# Density of states near the Fermi level and mean nearest-neighbour distance calculated for films with (101) faces that contain silicon

The table below lists the density of states near the Fermi level and mean nearest-neighbour distance of 9 films with (101) faces that contain silicon, all calculated with PBEsol in the unnamed plane-wave code.

```json
[
  {"crystal": "W2SiGe3(101)", "crystal structure": "–", "film": "12 Å, Si at the surface", "DOS within 0.2 eV of the Fermi level (states/eV per atom)": 0.43, "mean nearest-neighbour distance (Å)": 2.63},
  {"crystal": "NiRuSi3Ge(101)", "crystal structure": "–", "film": "13 Å, Ge at the surface", "DOS within 0.2 eV of the Fermi level (states/eV per atom)": 0.30, "mean nearest-neighbour distance (Å)": 2.31},
  {"crystal": "Zr2Ta10Si3(101)", "crystal structure": "–", "film": "10 Å, Zr at the surface", "DOS within 0.2 eV of the Fermi level (states/eV per atom)": 0.70, "mean nearest-neighbour distance (Å)": 2.59},
  {"crystal": "Hf13Ta2Si10(101)", "crystal structure": "–", "film": "8 Å, Ta at the surface", "DOS within 0.2 eV of the Fermi level (states/eV per atom)": 0.72, "mean nearest-neighbour distance (Å)": 2.58},
  {"crystal": "VMo4Si2Ge(101)", "crystal structure": "I4/mcm", "film": "10.8 Å", "DOS within 0.2 eV of the Fermi level (states/eV per atom)": 0.82, "mean nearest-neighbour distance (Å)": 2.51},
  {"crystal": "Zr2Hf13Si10(101)", "crystal structure": "–", "film": "8 Å, Zr at the surface", "DOS within 0.2 eV of the Fermi level (states/eV per atom)": 0.82, "mean nearest-neighbour distance (Å)": 2.60},
  {"crystal": "Ta10Ni2Si3(101)", "crystal structure": "–", "film": "10 Å, Ni at the surface", "DOS within 0.2 eV of the Fermi level (states/eV per atom)": 1.02, "mean nearest-neighbour distance (Å)": 2.54},
  {"crystal": "Ta10Si3Pb2(101)", "crystal structure": "–", "film": "10 Å, Pb at the surface", "DOS within 0.2 eV of the Fermi level (states/eV per atom)": 0.75, "mean nearest-neighbour distance (Å)": 2.60},
  {"crystal": "Hf3Si2(101)", "crystal structure": "–", "film": "8 Å, Hf at the surface", "DOS within 0.2 eV of the Fermi level (states/eV per atom)": 0.81, "mean nearest-neighbour distance (Å)": 2.60}
]
```

The values did not reveal any clear link between the density of states near the Fermi level and the mean nearest-neighbour distance. The density of states near the Fermi level ranged from 0.30 states/eV per atom for NiRuSi3Ge(101) to 1.02 states/eV per atom for Ta10Ni2Si3(101), so these two crystals had the lowest and the highest density of states near the Fermi level in the set.